**Calculated mean nearest-neighbour distance and minimum optical phonon frequency of crystals of space group I-4**

The table lists mean nearest-neighbour distance and minimum optical phonon frequency for 10 crystals of space group I-4, calculated with PET-OMat-S in UPET 0.3.1.

| crystal | mean nearest-neighbour distance (Å) | min. optical phonon at Γ (cm⁻¹) |
|---|---|---|
| LiIn2AgSe4 | 2.6068 | 40.15 |
| AlGa4P5 | 2.3823 | 112.20 |
| MgAg2SiTe4 | 2.6588 | 28.66 |
| GeSnSe4 | 2.4266 | 41.99 |
| LiIn2AgTe4 | 2.7996 | 31.80 |
| Cd4HgTe5 | 2.8711 | 30.54 |
| TiZnCu2S4 | 2.3133 | 72.72 |
| LiNiAsO4 | 1.8059 | 122.00 |
| BaNiSnTe4 | 2.7495 | −25.52 |
| Cd2SiSnP4 | 2.3869 | 61.31 |

Where the minimum optical phonon frequency is higher, the mean nearest-neighbour distance is usually smaller. Compare LiIn2AgTe4 and MgAg2SiTe4: the minimum optical phonon frequency is higher for LiIn2AgTe4 (31.80 cm⁻¹, against 28.66 cm⁻¹), but the mean nearest-neighbour distance is larger (2.7996 Å, against 2.6588 Å). The tendency also fails for Cd4HgTe5 and BaNiSnTe4. With 30.54 cm⁻¹ against −25.52 cm⁻¹, Cd4HgTe5 has the higher minimum optical phonon frequency, while its mean nearest-neighbour distance is larger: 2.8711 Å against 2.7495 Å. Where the table shows a negative frequency, the mode is imaginary. The structure in this form is then not stable.